This table holds the volumes per atom of 7 crystals that contain zirconium. The numbers come from SevenNet-0 calculations run in SevenNet 0.13.0. The column with mean atomic mass is not a result of the calculations. It follows directly from the formula.

```json
[
  {"crystal": "ZrPtSi", "structure": "P4_2/mmc", "volume per atom (Å³)": 19.6, "mean atomic mass (u)": 105},
  {"crystal": "Zr2Cu3Ag", "structure": "P3m1", "volume per atom (Å³)": 17.4, "mean atomic mass (u)": 80},
  {"crystal": "ZrHfTiN3", "structure": "P3m1", "volume per atom (Å³)": 11.2, "mean atomic mass (u)": 60},
  {"crystal": "ZrNbN2", "structure": "Pmmn", "volume per atom (Å³)": 11.6, "mean atomic mass (u)": 53},
  {"crystal": "ZrHf2TiO8", "structure": "I-42m", "volume per atom (Å³)": 11.2, "mean atomic mass (u)": 52},
  {"crystal": "Y3ScZrHfO10", "structure": "Cm", "volume per atom (Å³)": 15.4, "mean atomic mass (u)": 46},
  {"crystal": "Zr2TiSiO8", "structure": "I-4", "volume per atom (Å³)": 10.6, "mean atomic mass (u)": 32}
]
```

ZrPtSi has the largest volume per atom in the table, with 19.6 Å³. Zr2TiSiO8 has the smallest volume per atom, with 10.6 Å³. As a rule, a higher mean atomic mass comes with a larger volume per atom. There may be exceptions. The trend is not strict. For ZrHfTiN3 the mean atomic mass is 60 u, for Y3ScZrHfO10 it is 46 u. So ZrHfTiN3 has the higher mean atomic mass. But the volume per atom of ZrHfTiN3 (11.2 Å³) is smaller than that of Y3ScZrHfO10 (15.4 Å³). Group the crystals by whether they contain titanium. The 3 that do have a mean volume per atom of 11.0 Å³. Those that do not have a mean of 16.0 Å³.

Some of these crystals are known only on paper. These calculations do not tell us which ones can be made.